# Crystals that contain iodine: density and effective electron mass

Below are density and effective electron mass for 17 crystals that contain iodine. Every value is a calculated result. The calculations used rev-vdW-DF2 and were run in CP2K.

| crystal | structure | density (g/cm³) | electron mass (mₑ) |
|---|---|---|---|
| HgSbI2N | Amm2 | 5.781 | 1.08 |
| ZrIN | R-3m | 6.028 | 0.89 |
| BaIF | P4/nmm | 5.397 | 0.48 |
| SnPbI2Br2 | Pm | 5.205 | 0.42 |
| Rb2Sr2I3Cl3 | Pmmm | 3.159 | 0.38 |
| PbIF | P4/nmm | 7.103 | 0.38 |
| Rb3LiI4 | Pm-3m | 3.509 | 0.35 |
| SbSI | Pnma | 5.093 | 0.33 |
| RbLiI2 | P4/mmm | 3.505 | 0.33 |
| Bi4Se4IBr3 | Pm | 6.618 | 0.31 |
| RbLi3I4 | Pm-3m | 3.617 | 0.30 |
| SrIF | P4/nmm | 4.801 | 0.30 |
| Bi4Se4I3Br | Pm | 6.686 | 0.30 |
| Bi2Se2IBr | Pmn2_1 | 6.661 | 0.29 |
| K3BaSe2I | P4/mmm | 2.938 | 0.29 |
| LiI | rock salt | 4.097 | 0.27 |
| Ag2PbPI | P3m1 | 7.031 | 0.16 |

The effective electron mass does not follow the density in any clear way here. The density is highest for PbIF (7.103 g/cm³) and lowest for K3BaSe2I (2.938 g/cm³).